Static permittivity, shear modulus and elastic constant C33 of crystals of space group I-4 that contain oxygen

For 11 crystals of space group I-4 that contain oxygen, the table gives the static permittivity, shear modulus and elastic constant C33 as calculated with PBEsol in VASP 6.6.1.

```
crystal  static relative permittivity  shear modulus (GPa)  C33 (GPa)
CdSO4                               5                  3.6       13.0
AlAsO4                              4                 17.5       46.1
BSbO4                               7                 20.6       48.7
AlPO4                               4                 21.2       60.0
SiGeO4                              5                 23.1       63.2
GaNO4                               7                 25.8       70.6
AlNO4                               5                 27.2       65.8
BeSO4                               4                 33.3       92.3
LiPbBO4                            11                 33.5       92.9
BAsO4                               6                 40.6      105.4
BNO4                                6                 97.4      237.6
```

A higher shear modulus mostly goes with a higher elastic constant C33 in this table. Compare AlNO4 with GaNO4. The shear modulus of AlNO4 is higher (27.2 GPa against 25.8 GPa), while its elastic constant C33 is lower (65.8 GPa against 70.6 GPa).

The 4 crystals that contain boron have a mean elastic constant C33 of 121.2 GPa. For the others, the mean is 58.7 GPa. The series AlNO4 65.8 GPa, AlPO4 60.0 GPa, AlAsO4 46.1 GPa replaces one element by the next in its group, and each step lowers the elastic constant C33.